We use Quantum ESPRESSO with PBE+D3(BJ) to calculate the minimum direct gaps of 17 crystals that contain indium. The table shows the results. The mean atomic mass does not come from the calculations. It follows directly from the chemical formula.

```
crystal             mean atomic mass (u)  minimum direct gap (eV)
In4Te2SeS (Cm)                     103.2                      0.2
In8Te2Se5S (P3m1)                  100.0                      0.2
AlGa2InS6 (Cm)                      47.4                      1.2
In8Se5S3 (Cm)                       88.1                      0.5
InB6N7 (Fmm2)                       19.8                      3.4
In2SeS (Pm)                         85.2                      0.5
InAgCl4 (R-3m)                      60.7                      1.6
In8Te3Se3S2 (Pm)                   100.1                      0.3
Ga3InSe4 (Cm)                       80.0                      0.6
MgIn2Se4 (I-42d)                    81.4                      1.1
InAlSb2 (P-4m2)                     96.3                      0.5
Ga6In2Se5S3 (P3m1)                  71.2                      0.6
Al5InP6 (P31m)                      36.3                      2.2
GaIn3TeSe3 (P3m1)                   97.3                      0.3
In2SeS (C2/m)                       85.2                      0.8
MgIn2Se4 (R-3m)                     81.4                      0.4
AlInP2 (P-4m2)                      50.9                      1.8
```

Crystals with a larger minimum direct gap tend to have a lower mean atomic mass. The trend breaks for MgIn2Se4 (I-42d) and Ga6In2Se5S3. Although the minimum direct gap of MgIn2Se4 (I-42d) is larger (1.1 eV, compared with 0.6 eV for Ga6In2Se5S3), the mean atomic mass of MgIn2Se4 (I-42d) is higher (81.4 u, compared with 71.2 u). The 11 crystals that contain selenium have a mean minimum direct gap of 0.5 eV, while the others average 1.8 eV. These calculations cannot tell whether every crystal here can actually be made. Some exist only on paper.